None of the values below were measured. The maximum zone-centre phonon frequency without LO shift and mean nearest-neighbour distance of these 10 crystals of space group P4/mmm were calculated with r2SCAN in VASP.

```
crystal   max. phonon at Γ, no LO shift (cm⁻¹)  mean nearest-neighbour distance (Å)
MgScNO                                  558.01                                 2.19
TiPbSeO2                                370.54                                 2.28
CsMg4P3                                 366.98                                 2.71
Cs2PtCl4                                322.19                                 2.67
TaWGe2                                  260.49                                 2.59
Ag2BrCl                                 157.96                                 2.82
Ba2SeS                                  151.11                                 3.28
MgCdTe2                                 139.95                                 3.01
SbSe3                                   116.18                                 2.85
InSnTe2                                  97.03                                 3.14
```

By and large, the larger the mean nearest-neighbour distance, the lower the maximum zone-centre phonon frequency without LO shift. The tendency has exceptions, among them CsMg4P3 and TaWGe2. Although the mean nearest-neighbour distance of CsMg4P3 is larger, at 2.71 Å against 2.59 Å, its maximum zone-centre phonon frequency without LO shift is higher: 366.98 cm⁻¹ against 260.49 cm⁻¹. Ba2SeS tops the list for mean nearest-neighbour distance with 3.28 Å, while MgScNO comes last with 2.19 Å.